Point defects in crystals that contain silicon: change in volume per atom, maximum gap near the Fermi level and distance to the site's neighbours

For 15 point defects in crystals that contain silicon we give the change in volume per atom, maximum gap near the Fermi level and distance to the site's neighbours. All values were computed with HSE06 using the unnamed plane-wave code.

| crystal | crystal structure | defect | change in volume (%) | max. gap near the Fermi level (eV) | mean distance to neighbours (Å) |
|---|---|---|---|---|---|
| Ag2SiTe3 | Cmc2_1 | Pb-doped, cell of 36 atoms | 1.87 | 0.7 | 3.16 |
| Cu2HgSiTe4 | I-42m | Sb-doped, cell of 40 atoms | 2.09 | 0.5 | 2.84 |
| CdCu2SiS4 | Pmn2_1 | Ag-doped, cell of 32 atoms | -0.46 | 2.4 | 2.55 |
| ZnSiP2 | I-42d | 25% Sn | 4.67 | 2.0 | 2.47 |
| ZnCdSi2P4 | I-4 | Au-doped, cell of 40 atoms | -0.77 | 1.2 | 2.43 |
| CdSiP2 | I-42d | Mo-doped, cell of 40 atoms | -1.00 | 1.3 | 2.37 |
| Cu2SiS3 | Cc | 12.5% V | 0.49 | 0.9 | 2.25 |
| SiB3 | Imma | Bi-doped, cell of 64 atoms | 2.21 | 1.7 | 2.20 |
| Ba3SiO5 | I4/mcm | S-doped, cell of 36 atoms | 4.49 | 5.0 | 2.11 |
| SiC | R3m | 14.3% Sn | 7.33 | 1.5 | 2.07 |
| ZnSiO3 | R-3 | 25% Sn | 7.02 | 5.0 | 2.01 |
| ZrSiO4 | I4_1/a | Sb-doped, cell of 48 atoms | 2.91 | 3.1 | 1.95 |
| SiO2 | P4_12_12 | Pt-doped, cell of 24 atoms | 1.53 | 3.1 | 1.89 |
| Si2N2O | Cmc2_1 | 6.25% Ru | 1.65 | 2.9 | 1.89 |
| Y2Si2O7 | C2/m | V-doped, cell of 33 atoms | 1.76 | 3.0 | 1.77 |

There is a general tendency for the distance to the site's neighbours to decrease as the maximum gap near the Fermi level increases. Compare S-doped Ba3SiO5 with Si2N2O with 6.25% Ru: the maximum gap near the Fermi level is 5.0 eV and 2.9 eV respectively, so S-doped Ba3SiO5 has the larger maximum gap near the Fermi level, yet its distance to the site's neighbours is larger (2.11 Å against 1.89 Å). The tendency also fails for Ag-doped CdCu2SiS4 and Cu2SiS3 with 12.5% V. Although Ag-doped CdCu2SiS4 has the larger maximum gap near the Fermi level of the two (2.4 eV, against 0.9 eV for Cu2SiS3 with 12.5% V), its distance to the site's neighbours is larger: 2.55 Å as opposed to 2.25 Å.